Here we turn to 11 crystals that contain lithium, whose band gap and formation energy were calculated with r2SCAN. All calculations were made in VASP, and the table below sets out the results.

| crystal | structure | band gap (eV) | formation energy (eV/atom) |
|---|---|---|---|
| LiTaO3 | Cmcm | 4.218 | −2.77 |
| Li3VO4 | Pnma | 4.311 | −2.60 |
| Li4SeSO8 | P-1 | 5.261 | −1.85 |
| Li2PbO2 | C2/c | 2.845 | −1.61 |
| LiInO2 | P4/mmm | 0.000 | −1.59 |
| Li3LaAsP | P3m1 | 0.855 | −1.17 |
| LiSiBS4 | I-4 | 3.461 | −0.86 |
| Li2GePbS4 | P-42_1m | 0.000 | −0.68 |
| LiGa2Ir | Heusler | 0.000 | −0.56 |
| Li2CuSb | Heusler | 0.000 | −0.32 |
| Li2As2C | I4/mmm | 0.956 | 0.10 |

As a broad tendency, the crystals with the larger band gap are those with the lower formation energy, but the tendency admits exceptions. One departure from the rule is found in Li2As2C, whose band gap of 0.956 eV is larger than the 0.000 eV of LiInO2, while its formation energy of 0.10 eV/atom is higher than the −1.59 eV/atom of LiInO2.